All entries in the table below, the minimum direct gap, mean nearest-neighbour distance and ionisation energy of 11 films with (100) faces, are results of calculations with r2SCAN performed in the unnamed plane-wave code.

```
crystal           crystal structure                    film  minimum direct gap (eV)  mean nearest-neighbour distance (Å)  ionisation energy (eV)
Al2Ga3Sb4As(100)               Imm2                   6.4 Å                      0.5                                2.596                     4.9
GeSn4Te5(100)                    I4                  14.7 Å                      0.8                                2.903                     4.5
Y2ScInN4(100)                 I-4m2                   7.2 Å                      1.5                                2.293                     3.7
Ag3AsS4(100)                 Pmn2_1                   7.7 Å                      1.8                                2.290                     6.0
Zn5TeSe2S2(100)                Imm2                   8.0 Å                      2.0                                2.365                     5.5
Cd5Se4S(100)                   Imm2                   4.3 Å                      2.3                                2.534                     6.0
Mg2SnO4(100)                   Pbam                   7.8 Å                      2.4                                1.981                     6.8
MgSb2O6(100)               P4_2/mnm                   7.0 Å                      2.4                                1.944                     8.5
BAsO4(100)                      I-4                   4.6 Å                      3.4                                1.480                     6.8
Y2O3(100)                         –  11 Å, O at the surface                      4.1                                2.220                     5.4
CO2(100)                   P4_12_12                   8.0 Å                      5.6                                1.300                     8.7
```

The ionisation energy and the mean nearest-neighbour distance broadly run against each other: where the ionisation energy is higher, the mean nearest-neighbour distance is usually smaller. The tendency breaks down for Cd5Se4S(100) and Y2O3(100): Cd5Se4S(100) has the higher ionisation energy of the two (6.0 eV against 5.4 eV), yet its mean nearest-neighbour distance (2.534 Å) is larger than that of Y2O3(100) (2.220 Å). In this set, no crystal exceeds CO2(100) in ionisation energy (8.7 eV), and none falls below Y2ScInN4(100) (3.7 eV). A useful split is between the 5 crystals that contain oxygen and the others. The mean ionisation energy is 7.2 eV for the former and 5.1 eV for the latter.